### Calculated transverse speed of sound and mean nearest-neighbour distance of crystals that contain titanium

For 9 crystals that contain titanium, the transverse speed of sound and mean nearest-neighbour distance were calculated with LDA. The calculations were performed with CP2K 2026.2, and the results are collected in the table.

```
crystal,structure,transverse speed of sound (km/s),mean nearest-neighbour distance (Å)
PbTiO3,cubic perovskite,3.510,2.1026
ZrTiCo2Bi2,P-4m2,2.443,2.5937
TiNiGe,half-Heusler,3.696,2.3936
TiSnS4,Imma,2.601,2.4335
TiSiC2,P-4m2,4.116,1.9188
TiC,zinc blende,2.966,2.0094
TiB2,P6/mmm,7.763,1.9313
Ti4C3N,Pm-3m,6.476,2.1169
MgTiO3,R-3,4.861,1.8892
```

Where the transverse speed of sound is higher, the mean nearest-neighbour distance is mostly smaller. An exception to this trend is TiNiGe: its transverse speed of sound is higher than that of TiC (3.696 km/s vs 2.966 km/s), yet its mean nearest-neighbour distance is larger (2.3936 Å vs 2.0094 Å). With 7.763 km/s, TiB2 has the highest transverse speed of sound of all crystals in the table, whereas the transverse speed of sound of ZrTiCo2Bi2 is lowest, at 2.443 km/s.